## Crystals of space group I4mm and their calculated degree of spin polarisation near the Fermi level, density and net spin moment per atom

Listed below are the degree of spin polarisation near the Fermi level, density and net spin moment per atom of 9 crystals of space group I4mm. The values were calculated with the unnamed plane-wave code at the PBEsol level. Mean atomic masses were obtained from the formulae rather than from the calculations.

```
crystal	degree of spin polarisation (%)	density (g/cm³)	net moment per atom (μB)	mean atomic mass (u)
Fe2CoNi2	69	8.761	1.645	57.60
Fe2CoPd2	65	10.029	1.631	76.69
FeCoNi	64	9.003	1.589	57.82
CoNiCu	63	9.365	0.732	60.39
Fe3CoPd3	57	10.111	1.566	77.96
TaCrN2	36	9.899	0.423	65.24
LuVCd	23	9.099	1.119	112.77
HfTi3CrN5	13	7.618	0.235	44.41
Ti3CrMoN5	6	6.491	0.212	36.16
```

With 69 %, the degree of spin polarisation near the Fermi level of Fe2CoNi2 is the highest in the set. The lowest degree of spin polarisation near the Fermi level, 6 %, is calculated for Ti3CrMoN5. Crystals with a higher degree of spin polarisation near the Fermi level tend to show a larger net spin moment per atom as well. One counterexample is found in CoNiCu, whose degree of spin polarisation near the Fermi level is higher than that of Fe3CoPd3 (63 % against 57 %) while its net spin moment per atom is smaller (0.732 μB against 1.566 μB). Averaged over the 5 crystals that contain cobalt, the degree of spin polarisation near the Fermi level amounts to 64 %. The average over the rest of the table is 20 %. FeCoNi and CoNiCu have nearly the same degree of spin polarisation near the Fermi level (64 % and 63 %) but clearly different net spin moments per atom (1.589 μB and 0.732 μB).